For 6 crystals of space group P-3m1 that contain oxygen, the lattice parameter a, band gap and density were calculated with PW91 using VASP, and the results are gathered in the following table. The mean atomic mass requires no calculation, since it is fixed by the chemical formula alone.

| crystal | mean atomic mass (u) | a (Å) | band gap (eV) | density (g/cm³) |
|---|---|---|---|---|
| Ba3ZrTi2O9 | 49.5 | 5.791 | 2.01 | 6.0 |
| Ba3ZrSn2O9 | 59.0 | 5.938 | 2.39 | 6.6 |
| Ba3ZrHf2O9 | 66.9 | 5.956 | 3.37 | 7.4 |
| Ba3SrNb2O9 | 55.3 | 5.979 | 3.00 | 5.7 |
| Ba3SrTa2O9 | 67.0 | 5.990 | 3.45 | 7.0 |
| Ba3ZrPb2O9 | 70.8 | 6.099 | 0.62 | 7.3 |

On the whole, crystals with a larger lattice parameter a also tend to have a higher mean atomic mass, although the tendency is not without exceptions. The comparison between Ba3SrNb2O9 and Ba3ZrSn2O9 does not fit this picture. The lattice parameter a of Ba3SrNb2O9 is 5.979 Å, larger than the 5.938 Å of Ba3ZrSn2O9, but the mean atomic mass of Ba3SrNb2O9 is lower, at 55.3 u compared with 59.0 u.

Ba3SrNb2O9 and Ba3SrTa2O9 share almost the same lattice parameter a (5.979 Å as against 5.990 Å), and yet the mean atomic mass of Ba3SrNb2O9, 55.3 u, stands clearly apart from the 67.0 u of Ba3SrTa2O9. Within this set, Ba3ZrPb2O9 has the largest lattice parameter a, at 6.099 Å, whereas Ba3ZrTi2O9 has the smallest lattice parameter a, at 5.791 Å. The densities obtained here are likely to be slightly too low, since PW91 usually gives volumes slightly larger than measured.